## Computed band gaps across crystals of space group R-3m that contain oxygen

For 10 crystals of space group R-3m that contain oxygen, I calculated band gaps with r2SCAN+rVV10 in VASP 6.6.1, and the table collects them. For the structures themselves, a prior relaxation with r2SCAN was used. Mean atomic mass in the table comes from the formula, not from the calculations.

```
crystal	band gap (eV)	mean atomic mass (u)
AlAgO2	1.8	42
ZrSiO4	1.9	31
ZrGeO4	2.1	38
Sn2SeO3	2.1	61
ZrHfO4	4.0	56
ZrTiO4	2.0	34
NbGaO2	0.0	49
SnSiO4	3.5	35
ZnSnO2	0.0	54
Cs2O	1.2	94
```

In this table, band gap and mean atomic mass don't appear to be related in any clear way.